For 12 crystals that contain lithium I calculated the elastic constant C44, Young's modulus and Poisson's ratio with PBE, using VASP 6.6.1, and the following table sets out the results. The mean atomic mass in the table is not a result of the calculations. It follows directly from the formula.

\begin{tabular}{lrrrr}
\hline
crystal & C44 (GPa) & Young's modulus (GPa) & mean atomic mass (u) & Poisson's ratio \\
\hline
LiPbI3 (cubic perovskite) & 1.62 & 13.5 & 119 & 0.348 \\
Li2PtC2 (P-3m1) & 11.40 & 78.6 & 47 & 0.302 \\
NaLiCl2 (P4/mmm) & 16.08 & 41.6 & 25 & 0.244 \\
Li2TlPb (Heusler) & 16.81 & 30.8 & 106 & 0.326 \\
Li3Ag (Fm-3m) & 20.12 & 21.2 & 32 & 0.364 \\
LiAl3 (I4/mmm) & 32.43 & 89.6 & 22 & 0.261 \\
K2LiAlF6 (Fm-3m) & 40.56 & 58.7 & 23 & 0.298 \\
Li2MnSn (Heusler) & 53.19 & 57.9 & 47 & 0.257 \\
Li2ZnAl (Heusler) & 57.43 & 56.5 & 27 & 0.258 \\
LiAlO2 (R-3m) & 59.08 & 243.9 & 16 & 0.214 \\
NaLiNb2O4 (P-3m1) & 61.04 & 242.9 & 35 & 0.233 \\
LiLaSn2O6 (Fm-3m) & 66.55 & 204.7 & 48 & 0.277 \\
\hline
\end{tabular}

As a rough rule, the higher the Poisson's ratio, the lower the Young's modulus, with some exceptions. Not every pair fits. For Li2PtC2 and NaLiCl2 the Poisson's ratio is 0.302 and 0.244, the Young's modulus 78.6 GPa and 41.6 GPa, so Li2PtC2 has the higher Young's modulus in spite of its higher Poisson's ratio. I find the highest Poisson's ratio for Li3Ag, at 0.364, and the lowest for LiAlO2, at 0.214. Of the crystals in the table, 3 contain oxygen. Their mean Poisson's ratio is 0.241, against 0.295 for the remaining ones.